Films that contain aluminium: work function and density of states near the Fermi level

The table below lists the work function and density of states near the Fermi level of 10 films that contain aluminium, calculated with PBE in SIESTA. The structures used here are those obtained from a relaxation with LDA.

| crystal | crystal structure | film | work function (eV) | DOS within 0.2 eV of the Fermi level (states/eV per atom) |
|---|---|---|---|---|
| Ti3AlCu2(010) | Pmmn | 16.7 Å | 3.257 | 0.78 |
| Hf10Al2Si3(101) | – | 10 Å, Al at the surface | 3.349 | 0.78 |
| Zn3Al8Ga4Pt3(100) | – | 9 Å, Ga at the surface | 3.914 | 0.35 |
| AlNi(10-11) | P6/mmm | 10.5 Å | 4.084 | 0.53 |
| Al4CuRu(11-20) | R-3m | 6.1 Å | 4.128 | 0.62 |
| Ta2NbAl9(100) | C2/m | 6.8 Å | 4.194 | 0.45 |
| Al5Ni2Cu2Pt(11-20) | P3m1 | 4.0 Å | 4.317 | 0.61 |
| Al3NiPd(11-20) | P3m1 | 6.1 Å | 4.384 | 0.43 |
| Al3CoAu(11-20) | P3m1 | 8.2 Å | 4.468 | 0.41 |
| AlAu2(110) | I4/mmm | 7.0 Å | 4.715 | 0.31 |

Averaged over the 3 crystals that contain copper, the density of states near the Fermi level is 0.67 states/eV per atom. For the others the average is 0.47 states/eV per atom. In most cases, a crystal with a larger work function has a lower density of states near the Fermi level. Comparing Al5Ni2Cu2Pt(11-20) with Zn3Al8Ga4Pt3(100) gives a counterexample. The work function is larger for Al5Ni2Cu2Pt(11-20) (4.317 eV against 3.914 eV), while the density of states near the Fermi level is higher (0.61 states/eV per atom against 0.35 states/eV per atom).